The substitution energy and distance to the site's neighbours of point defects in crystals that contain calcium

The following table presents calculated values of the substitution energy and distance to the site's neighbours for 10 point defects in crystals that contain calcium. The calculations were performed in UPET with PET-OMAD-S.

| crystal | crystal structure | defect | substitution energy (eV) | mean distance to neighbours (Å) |
|---|---|---|---|---|
| CaSc2O4 | Cmcm | Cd-doped, cell of 42 atoms | 4.3 | 2.38 |
| Ca3Ag3BiP2 | P-6 | Si-doped, cell of 27 atoms | 1.3 | 2.88 |
| CaBe2Ge2 | P4/nmm | In-doped, cell of 30 atoms | 1.2 | 2.52 |
| CaN2 | I4/mmm | Ta-doped, cell of 24 atoms | 0.6 | 2.37 |
| CaRh2 | cubic Laves | Ta-doped, cell of 24 atoms | 0.5 | 3.04 |
| Ca2AlCd2As | P-6 | Ge-doped, cell of 36 atoms | 0.4 | 2.92 |
| Ca3Rh4Sn13 | Pm-3n | Al-doped, cell of 40 atoms | 0.3 | 3.27 |
| CaSi2 | R-3m | As-doped, cell of 24 atoms | 0.3 | 2.45 |
| CaPd5 | P6/mmm | Sr-doped, cell of 36 atoms | 0.0 | 3.32 |
| CaIn2 | P6_3/mmc | Sr-doped, cell of 36 atoms | 0.0 | 3.51 |

The distance to the site's neighbours ranges from 2.37 Å for Ta-doped CaN2 to 3.51 Å for Sr-doped CaIn2. In most cases, a higher substitution energy is accompanied by a smaller distance to the site's neighbours.

Ta-doped CaRh2 departs from this tendency: its substitution energy is higher than that of As-doped CaSi2 (0.5 eV against 0.3 eV), yet its distance to the site's neighbours is larger (3.04 Å against 2.45 Å). Another case of this kind concerns Si-doped Ca3Ag3BiP2 and Ta-doped CaN2. Of the two, Si-doped Ca3Ag3BiP2 has the higher substitution energy, 1.3 eV as opposed to 0.6 eV, whereas its distance to the site's neighbours is larger: 2.88 Å against 2.37 Å for Ta-doped CaN2. All defects are neutral, and their energies refer to the exchange of atoms with the pure elements.